Table of maximum zone-centre phonon frequency without LO shift, estimated Vickers hardness and lattice parameter a: crystals of space group P-4m2

This memo covers 11 crystals of space group P-4m2. Their maximum zone-centre phonon frequency without LO shift, estimated Vickers hardness and lattice parameter a were calculated with tblite using GFN1-xTB, and the results are tabulated below.

\begin{tabular}{lrrr}
\hline
crystal & max. phonon at Γ, no LO shift (cm⁻¹) & estimated Vickers hardness (GPa) & a (Å) \\
\hline
B2AsP & 743 & 19.82 & 3.288 \\
Si7Sn & 456 & 5.83 & 4.015 \\
SiGe3 & 318 & 5.45 & 4.069 \\
Al3AsP2 & 425 & 5.26 & 3.933 \\
GaAlAs2 & 328 & 4.45 & 4.018 \\
AlInP2 & 368 & 4.27 & 4.078 \\
Si5Sn3 & 434 & 4.23 & 4.155 \\
AlIn5P6 & 366 & 4.03 & 4.190 \\
Ga3AlAs4 & 337 & 3.90 & 4.054 \\
In3AsP2 & 349 & 2.94 & 4.244 \\
SiGeSn2 & 339 & 2.39 & 4.307 \\
\hline
\end{tabular}

Crystals whose estimated Vickers hardness is higher mostly show a smaller lattice parameter a. SiGe3 and GaAlAs2 are an exception: the estimated Vickers hardness of SiGe3 is higher (5.45 GPa against 4.45 GPa), but its lattice parameter a of 4.069 Å is larger than that of GaAlAs2 (4.018 Å). Another exception concerns AlInP2 and Ga3AlAs4. Although AlInP2 has the higher estimated Vickers hardness of the two, 4.27 GPa as opposed to 3.90 GPa, its lattice parameter a of 4.078 Å is larger than the 4.054 Å found for Ga3AlAs4.